## Calculated density of states near the Fermi level, maximum shift of a host atom and outward shift of the neighbours for point defects in crystals that contain magnesium

I calculated the density of states near the Fermi level, maximum shift of a host atom and outward shift of the neighbours of 10 point defects in crystals that contain magnesium with PBEsol in VASP, and the results are in the table below.

| crystal | crystal structure | defect | DOS within 0.4 eV of the Fermi level (states/eV per atom) | max. shift of a host atom (Å) | mean outward shift of neighbours (Å) |
|---|---|---|---|---|---|
| YMg | P-6m2 | Mg-on-Y antisite (next to 12 Y), cell of 24 atoms | 1.05 | 0.063 | 0.0 |
| Mg2GaNi3 | R-3m | Ga vacancy, cell of 23 atoms | 0.67 | 0.067 | 0.0 |
| Na4MgAu | I422 | Au vacancy, cell of 23 atoms | 0.41 | 0.096 | 0.0 |
| YMg2 | P6_3/mmc | Y-on-Mg antisite (site 2 of 2), cell of 36 atoms | 1.11 | 0.099 | 0.1 |
| Mg3AlPt2 | Fd-3m | Al vacancy, cell of 23 atoms | 0.39 | 0.111 | 0.0 |
| LuMg6Sc | P-6m2 | Mg vacancy (site 1 of 2), cell of 23 atoms | 0.81 | 0.112 | 0.0 |
| MgNiH2 | P4/mmm | Mg vacancy, +1% biaxial strain in the (001) plane, cell of 31 atoms | 0.18 | 0.148 | -0.1 |
| Mg3Cu5 | C222 | Mg vacancy (next to 8 Cu and 4 Mg), cell of 31 atoms | 0.32 | 0.371 | -0.1 |
| Li2Mg3As2Se | P4/mmm | As vacancy, cell of 31 atoms | 0.15 | 0.513 | 0.2 |
| MgCuSi | P-62m | Si vacancy (next to 6 Cu and 3 Mg), cell of 26 atoms | 0.36 | 0.560 | -0.1 |

The smallest maximum shift of a host atom belongs to the Mg-on-Y antisite in YMg, at 0.063 Å. The largest belongs to the Si vacancy in MgCuSi, at 0.560 Å. There is a general tendency for the maximum shift of a host atom to fall as the density of states near the Fermi level rises, though not in every case. This does not hold for the Y-on-Mg antisite in YMg2 and the Ga vacancy in Mg2GaNi3. Although the Y-on-Mg antisite in YMg2 has a higher density of states near the Fermi level, 1.11 states/eV per atom against 0.67 states/eV per atom, its maximum shift of a host atom of 0.099 Å is larger than the 0.067 Å of the Ga vacancy in Mg2GaNi3.